**Films that contain antimony: work function and maximum atomic spin moment**

What follows is a table of work function and maximum atomic spin moment for 7 films that contain antimony, all of it calculated with r2SCAN in the unnamed code. The geometries were relaxed beforehand, using PBE.

\begin{tabular}{lrrrr}
\hline
crystal & crystal structure & film & work function (eV) & max. spin moment of an atom (μB) \\
\hline
CrSb2(010) & Pnnm & 13.8 Å & 4.8 & 3.51 \\
FeSb2(001) & – & 8 Å, Fe at the surface & 4.4 & 2.78 \\
Mn4Al2SbAs(100) & – & 10 Å, As at the surface & 4.2 & 3.72 \\
CrSb(10-10) & NiAs type & 13.9 Å & 5.0 & 3.33 \\
Mn4Al2BiSb(100) & – & 10 Å, Bi at the surface & 4.1 & 3.73 \\
Mn4Al2PbSb(100) & – & 10 Å, Pb at the surface & 4.2 & 3.72 \\
CaEuSb4(010) & – & 9 Å, Eu at the surface & 3.7 & 6.82 \\
\hline
\end{tabular}

The maximum atomic spin moments range from 2.78 μB for FeSb2(001) up to 6.82 μB for CaEuSb4(010). As a rule of thumb, the work function and the maximum atomic spin moment pull in opposite directions here: where the work function is larger, the maximum atomic spin moment tends to be smaller. The rule does not hold for CrSb2(010) compared with FeSb2(001). Its work function is larger (4.8 eV versus 4.4 eV), but its maximum atomic spin moment is larger (3.51 μB versus 2.78 μB).